A look at volume per atom and formation energy across crystals that contain oxygen

So what's in the table: 12 crystals that contain oxygen, with volume per atom and formation energy for each, worked out using r2SCAN in the unnamed plane-wave code.

\begin{tabular}{lrrr}
\hline
crystal & structure & volume per atom (Å³) & formation energy (eV/atom) \\
\hline
YNbO4 & P2\_1 & 12.0 & -3.3660 \\
BaZrAl2O6 & P4/mmm & 10.5 & -3.1573 \\
SrZr2PbO6 & P4/mmm & 14.3 & -3.1038 \\
Sr2HfSnO6 & P4/mmm & 13.7 & -3.0395 \\
ZrTi5O6 & P-62m & 10.6 & -2.8023 \\
LaNbAlPbO6 & P4\_2/mmc & 12.2 & -2.7881 \\
HfGeO4 & P-4m2 & 10.5 & -2.5165 \\
ScGa3O6 & R32 & 10.2 & -2.4766 \\
BaMg2Hg3O6 & C2/m & 16.0 & -1.6588 \\
AlIn2Cu3O6 & C2/m & 12.3 & -1.6167 \\
MgZnSn6O8 & P1 & 17.7 & -1.4811 \\
TaO & rock salt & 11.1 & -0.9645 \\
\hline
\end{tabular}

Sorting by formation energy doesn't put volume per atom in any recognisable order here. If you only looked at formation energy, you'd call BaZrAl2O6 (−3.1573 eV/atom) and SrZr2PbO6 (−3.1038 eV/atom) alike. Their volume per atom of 10.5 Å³ and 14.3 Å³ says otherwise.